Calculated ionisation energy, electron affinity and band gap for films with (110) faces

VASP calculations at the TPSS level gave the ionisation energy, electron affinity and band gap of the 12 films with (110) faces listed here. Crystal structures come from a prior relaxation with PBEsol.

```
crystal	crystal structure	film	ionisation energy (eV)	electron affinity (eV)	band gap (eV)
LiCl(110)	rock salt	14.3 Å	6.76	1.277	5.485
In2Se3(110)	Imm2	11.6 Å	5.93	4.560	1.371
ZrHfO4(110)	I4_1/a	7.1 Å	5.78	2.087	3.693
CsCl(110)	CsCl type	11.5 Å	5.47	0.772	4.702
In2TeS(110)	Pmn2_1	7.8 Å	5.43	4.559	0.867
AlSb(110)	zinc blende	8.7 Å	4.91	4.167	0.739
In3As2P(110)	C222_1	5.7 Å	4.71	3.415	1.298
MgO(110)	–	12 Å, Mg at the surface	4.59	2.244	2.342
Pb2SeS(110)	P4/mmm	9.0 Å	4.27	3.566	0.706
GeSnTeSe(110)	P4mm	5.9 Å	4.14	3.257	0.887
RbH(110)	rock salt	12.6 Å	3.27	0.710	2.560
YN(110)	rock salt	6.9 Å	2.70	1.657	1.040
```

Crystals with a larger band gap mostly have a smaller electron affinity. In2Se3(110) runs against this: its band gap is larger than that of Pb2SeS(110) (1.371 eV against 0.706 eV), but its electron affinity is larger (4.560 eV against 3.566 eV).